Below, 17 crystals of four elements with their shear modulus, Debye temperature and density, each value calculated at the PET-OMat-S level in UPET.

```
crystal       structure  shear modulus (GPa)  elastic Debye temperature (K)  density (g/cm³)
Ag2Bi2SeS3         R-3m                 14.6                          167.4             7.20
MgZnC2N4     I2_12_12_1                 18.7                          379.6             2.52
GaInSbN             R3m                 21.1                          223.7             5.93
BaCaLi2Bi2        P-3m1                 23.1                          213.7             5.64
Ge2SnPb2C         I-4m2                 23.4                          202.1             6.99
MgSn2Se2S         P-3m1                 25.7                          257.5             5.05
Al4CdAs4Te          R3m                 31.0                          305.7             4.20
Ti4Al2BiSb         Pmm2                 37.5                          303.6             6.46
Al2Ga2As3P         Fmm2                 41.2                          370.1             4.07
BaAl9FeNi         P-6m2                 57.4                          488.5             3.76
FeCoRuGe          F-43m                 57.7                          356.4             9.38
CoPt3Si2Ge2          Pm                 62.2                          310.5            11.59
TiVCo4Sn2        P4/nmm                 80.9                          424.8             8.57
Sc3GaInN5            Cm                108.7                          644.1             5.61
NbVW2Si5             Cm                109.3                          490.9             8.47
TiNbCrN3          P-3m1                121.2                          663.4             6.64
Zr2Hf2CN3          C2/m                145.4                          544.1            10.15
```

Of all entries, Zr2Hf2CN3 has the highest shear modulus, at 145.4 GPa. Ag2Bi2SeS3 has the lowest, at 14.6 GPa. In most cases, the crystal with the higher Debye temperature also has the higher shear modulus. MgZnC2N4 and Ti4Al2BiSb do not fit the tendency. The Debye temperature of MgZnC2N4 is higher (379.6 K against 303.6 K), while its shear modulus is lower (18.7 GPa against 37.5 GPa). Whether every crystal listed can be made is not something these calculations tell you. Some are known only as calculated structures.